Table of crystals that contain silicon with computed densities

Here we have 10 crystals that contain silicon. Their densities were computed with LDA, using Quantum ESPRESSO. The mean atomic mass column is not a result of the calculations but follows from the formula.

```json
[
  {"crystal": "NiIrSi", "structure": "half-Heusler", "density (g/cm³)": 11.438, "mean atomic mass (u)": 93.0},
  {"crystal": "TaSi", "structure": "I-4m2", "density (g/cm³)": 10.799, "mean atomic mass (u)": 104.5},
  {"crystal": "Ru2SiGe", "structure": "Heusler", "density (g/cm³)": 9.930, "mean atomic mass (u)": 75.7},
  {"crystal": "ZrHfSiN3", "structure": "P3m1", "density (g/cm³)": 9.364, "mean atomic mass (u)": 56.6},
  {"crystal": "RuSi", "structure": "CsCl type", "density (g/cm³)": 8.856, "mean atomic mass (u)": 64.6},
  {"crystal": "MoSi2", "structure": "I4/mmm", "density (g/cm³)": 6.450, "mean atomic mass (u)": 50.7},
  {"crystal": "Zr2SiGeO8", "structure": "I-4", "density (g/cm³)": 5.766, "mean atomic mass (u)": 34.3},
  {"crystal": "SiGeSn2", "structure": "P-4m2", "density (g/cm³)": 5.198, "mean atomic mass (u)": 84.5},
  {"crystal": "GaSi", "structure": "zinc blende", "density (g/cm³)": 3.849, "mean atomic mass (u)": 48.9},
  {"crystal": "Si3Sn", "structure": "R3m", "density (g/cm³)": 3.690, "mean atomic mass (u)": 50.7}
]
```

The mean atomic mass and the density move in the same direction for most of these crystals, with a higher mean atomic mass generally meaning a higher density. The tendency does not hold for SiGeSn2 compared with ZrHfSiN3. Although the mean atomic mass of SiGeSn2 is higher, at 84.5 u against 56.6 u, its density of 5.198 g/cm³ is lower than the 9.364 g/cm³ of ZrHfSiN3. Although the atoms of SiGeSn2 are heavier than those of ZrHfSiN3, SiGeSn2 is the less dense of the two. This comes down to volume per atom: 27.0 Å³ for SiGeSn2 against 10.0 Å³ for ZrHfSiN3. Likewise, when we compare Si3Sn with Zr2SiGeO8, we see a higher mean atomic mass for Si3Sn (50.7 u vs. 34.3 u) together with a lower density (3.690 g/cm³ vs. 5.766 g/cm³). Si3Sn has heavier atoms than Zr2SiGeO8, yet it is less dense. That is because its atoms take up more room: 22.8 Å³ per atom compared with 9.9 Å³. For the density, the extremes are NiIrSi (11.438 g/cm³) and Si3Sn (3.690 g/cm³).